The table lists elastic constant C33, density and formation energy for 8 crystals of space group R-3m that contain carbon, calculated with PET-MAD-S 1.6 in UPET 0.3.1.

```
crystal,C33 (GPa),density (g/cm³),formation energy (eV/atom)
Hf2Ta3C5,376.0,13.7,-0.9019
Hf5C2N3,382.1,13.3,-1.6611
Ta4V3C7,372.7,11.2,-0.6586
Zr5C2N3,385.6,6.9,-1.6660
V2GaC,283.2,6.4,-0.5728
CdHgC2N4,220.3,6.0,0.1743
Ti5C2N3,451.9,5.2,-1.6557
Ti2SiC,308.3,4.3,-0.8311
```

By and large, the crystals with the higher elastic constant C33 are those with the lower formation energy. Against this tendency, the elastic constant C33 of Ta4V3C7 exceeds that of Ti2SiC (372.7 GPa against 308.3 GPa), while its formation energy is higher: -0.6586 eV/atom against -0.8311 eV/atom.

The elastic constant C33 of Hf2Ta3C5 (376.0 GPa) is close to that of Hf5C2N3 (382.1 GPa). Their formation energies, -0.9019 eV/atom and -1.6611 eV/atom, are not. Elastic constant C33 ranges from 220.3 GPa for CdHgC2N4 to 451.9 GPa for Ti5C2N3. Elastic constant C33 falls at each step down the group: Ti5C2N3 451.9 GPa, Zr5C2N3 385.6 GPa, Hf5C2N3 382.1 GPa.